**Comparison of crystals of space group P6_3/mmc by density of states near the Fermi level, mean nearest-neighbour distance and formation energy**

The density of states near the Fermi level, mean nearest-neighbour distance and formation energy of 14 crystals of space group P6_3/mmc follow, all computed in CP2K 2026.2 with LDA.

```
crystal  DOS within 0.2 eV of the Fermi level (states/eV per atom)  mean nearest-neighbour distance (Å)  formation energy (eV/atom)
V2GaC                                                          0.5                                 2.15                     -0.5978
Ti2GeC                                                         0.4                                 2.24                     -0.9174
Ni2Si                                                          0.5                                 2.29                     -0.5518
MnCoSi                                                         0.8                                 2.31                     -0.4228
Ni2Ge                                                          0.6                                 2.34                     -0.2891
MnCoGe                                                         0.7                                 2.36                     -0.1847
MoP                                                            0.4                                 2.43                     -0.7192
Ni2Sn                                                          0.6                                 2.47                     -0.0888
Zr2TlC                                                         0.3                                 2.49                     -0.7596
MoAs                                                           0.5                                 2.52                     -0.2699
NiTe2                                                          0.5                                 2.57                     -0.0240
FeTe2                                                          0.6                                 2.59                      0.0207
Cu2Sn3                                                         0.4                                 2.61                      0.0483
HgTe                                                           0.5                                 2.82                      0.0095
```

Crystals with a higher formation energy tend to have a larger mean nearest-neighbour distance as well. Compare MnCoSi with Zr2TlC: the formation energy of MnCoSi is higher at -0.4228 eV/atom (against -0.7596 eV/atom), but its mean nearest-neighbour distance of 2.31 Å is smaller than the 2.49 Å of Zr2TlC. Replacing one element by the next one down its group raises the mean nearest-neighbour distance each time: Ni2Si 2.29 Å, Ni2Ge 2.34 Å, Ni2Sn 2.47 Å.